For 7 crystals that contain scandium, the band gap and effective electron mass listed here were obtained from calculations with PBEsol, carried out in SIESTA 5.4.2. These calculations start from structures that had been relaxed with PBE. Unlike the other columns, the mean atomic mass requires no calculation, being fixed by the formula. With PBEsol, calculated band gaps generally fall below those found by measurement. It should be borne in mind that such calculations do not establish whether all these crystals can be made. Some of them are purely hypothetical.

```
crystal     structure  mean atomic mass (u)  band gap (eV)  electron mass (mₑ)
ScZn2Ga3O8       R-3m                    37            2.4                0.24
Sc4InN5          R-3m                    36            0.4                0.36
CaYScO4          I4mm                    34            3.4                0.43
ScIn3Cu4O8       C2/m                    48            0.6                0.48
La3ScAl2O9     P4/mmm                    44            2.9                0.57
ScTaSi2O8       I-4m2                    34            3.4                1.70
LuScTa2O8          P2                    59            3.9                1.87
```

Taken as a whole, the table shows a larger band gap for crystals whose effective electron mass is larger. Compare La3ScAl2O9 and CaYScO4: the effective electron mass is larger for La3ScAl2O9 (0.57 mₑ against 0.43 mₑ), whereas the band gap of La3ScAl2O9 is smaller (2.9 eV against 3.4 eV). This does not follow the tendency. Of the crystals in the table, LuScTa2O8 has the largest band gap, at 3.9 eV, and Sc4InN5 the smallest, at 0.4 eV.